The table below holds calculated values of density, shear modulus and minimum optical phonon frequency for 13 crystals that contain antimony. All of them come from PET-OMat-S runs in UPET.

```
crystal	structure	density (g/cm³)	shear modulus (GPa)	min. optical phonon at Γ (cm⁻¹)
CdSnSb2	R3m	5.4	10.08	20.47
Ga5BSb5As	Pmm2	5.4	24.36	27.36
AlIn7Sb2As6	Pm	5.2	24.04	28.55
AlGa2InSb4	Pm	5.0	23.74	30.67
GaIn4Sb2P3	Imm2	5.0	25.99	34.24
Fe2SbAs	Amm2	8.1	52.34	46.05
Li2InSb	P4/mmm	5.1	18.32	62.55
Al2GaSbAs2	I-4m2	4.2	33.54	65.23
Mn2CoAuSb2	R3m	8.8	36.26	67.11
Al6SbN5	Cm	3.8	65.05	81.07
AlBSbN	R3m	4.8	61.09	82.82
GaB3SbAs3	R3m	5.3	67.83	111.82
Zr2Co2SbP	R3m	7.3	80.79	124.17
```

The density peaks at 8.8 g/cm³ for Mn2CoAuSb2 and bottoms out at 3.8 g/cm³ for Al6SbN5. The table reveals no clear link between the density and the minimum optical phonon frequency.